The table lists the maximum atomic spin moment and formation energy of 11 crystals that contain oxygen, calculated with PBEsol in Quantum ESPRESSO. The column of mean atomic masses follows from the formulas and requires no calculation of the crystals.

| crystal | mean atomic mass (u) | max. spin moment of an atom (μB) | formation energy (eV/atom) |
|---|---|---|---|
| Hf2TiWO8 (Pm) | 59.72 | 0.3 | −2.9839 |
| TiNbV2O8 (Cmm2) | 30.89 | 1.1 | −2.6936 |
| Ba3VMnO8 (R3m) | 49.68 | 1.4 | −2.6722 |
| VAlO3 (R32) | 25.18 | 1.5 | −2.6632 |
| Ta2NbVO8 (Cmmm) | 52.81 | 1.7 | −2.6670 |
| Cr2AlGaO6 (R3) | 29.67 | 2.4 | −2.2188 |
| La2Ti3CoO10 (I-4m2) | 40.02 | 2.4 | −2.9832 |
| Mn4FeCuO8 (F-43m) | 33.37 | 2.9 | −1.4997 |
| VMnB2O6 (R-3) | 22.35 | 3.8 | −2.2307 |
| ZrMnO3 (R-3) | 38.83 | 4.0 | −2.5826 |
| Mn2Re2O7 (Fd-3m) | 54.03 | 4.1 | −1.3493 |

With 4.1 μB, the maximum atomic spin moment of Mn2Re2O7 is the largest in the set. With 0.3 μB, that of Hf2TiWO8 is the smallest. With some exceptions, the crystals with a larger maximum atomic spin moment are also those with a higher formation energy. La2Ti3CoO10 and VAlO3 do not follow this trend. La2Ti3CoO10 has the larger maximum atomic spin moment (2.4 μB against 1.5 μB), but its formation energy is lower (−2.9832 eV/atom against −2.6632 eV/atom). Grouping the table by whether the crystals contain manganese gives a mean maximum atomic spin moment of 3.2 μB for those 5 crystals and 1.6 μB for the others.